Using HSE06 as implemented in VASP 6.6.1, we obtain the mean nearest-neighbour distance and bulk modulus of 9 crystals that contain phosphorus, shown in the table.

| crystal | mean nearest-neighbour distance (Å) | bulk modulus (GPa) |
|---|---|---|
| SrMg2AsP (P3m1) | 2.7346 | 55.0 |
| MgPbP2 (I-42d) | 2.5593 | 56.2 |
| CaMg2AsP (P3m1) | 2.6889 | 57.8 |
| ScCdPS (R3m) | 2.5045 | 62.5 |
| InCdPS (R3m) | 2.5365 | 64.8 |
| MgGeAsP (I2_12_12_1) | 2.4139 | 66.7 |
| Cd2SiGeP4 (I-4) | 2.3411 | 79.1 |
| B2AsP (P-4m2) | 1.9942 | 159.0 |
| NbRuP (half-Heusler) | 2.5037 | 226.9 |

Of all crystals listed, NbRuP shows the highest bulk modulus, at 226.9 GPa, while SrMg2AsP shows the lowest, at 55.0 GPa. The data show a broad trend in which the mean nearest-neighbour distance is smaller where the bulk modulus is higher. The tendency does not hold for NbRuP and Cd2SiGeP4. With a bulk modulus of 226.9 GPa, NbRuP exceeds Cd2SiGeP4 (79.1 GPa) in this respect, but its mean nearest-neighbour distance of 2.5037 Å is larger than that of Cd2SiGeP4, which is 2.3411 Å.